For 7 crystals that contain mercury, the density of states near the Fermi level and mean nearest-neighbour distance were calculated with PBEsol. The calculations were done in VASP 6.6.1. The table shows the results.

| crystal | structure | DOS within 0.2 eV of the Fermi level (states/eV per atom) | mean nearest-neighbour distance (Å) |
|---|---|---|---|
| Sr2InCdHg4 | R-3m | 0.43 | 3.181 |
| Ag3Hg3Sn2 | Pmm2 | 0.33 | 2.944 |
| CuHg3 | Fm-3m | 0.33 | 2.927 |
| CaHg2Sb2 | P-3m1 | 0.16 | 2.924 |
| HgGeTeSe | P4/mmm | 0.32 | 2.880 |
| ZnHgS2 | P4/mmm | 0.26 | 2.611 |
| Ni4Hg3Si3 | Pm | 0.29 | 2.403 |

Of all crystals in the table, Sr2InCdHg4 has the highest density of states near the Fermi level, at 0.43 states/eV per atom. CaHg2Sb2 has the lowest density of states near the Fermi level, at 0.16 states/eV per atom. Crystals with a larger mean nearest-neighbour distance tend to have a higher density of states near the Fermi level as well. This is a general trend and not a strict rule. One exception can be seen when CaHg2Sb2 is compared with Ni4Hg3Si3. CaHg2Sb2 has the larger mean nearest-neighbour distance, 2.924 Å against 2.403 Å. But its density of states near the Fermi level is lower, 0.16 states/eV per atom against 0.29 states/eV per atom. A similar mean nearest-neighbour distance does not mean a similar density of states near the Fermi level. CuHg3 and CaHg2Sb2 show this with a mean nearest-neighbour distance of 2.927 Å and 2.924 Å, but a density of states near the Fermi level of 0.33 states/eV per atom and 0.16 states/eV per atom.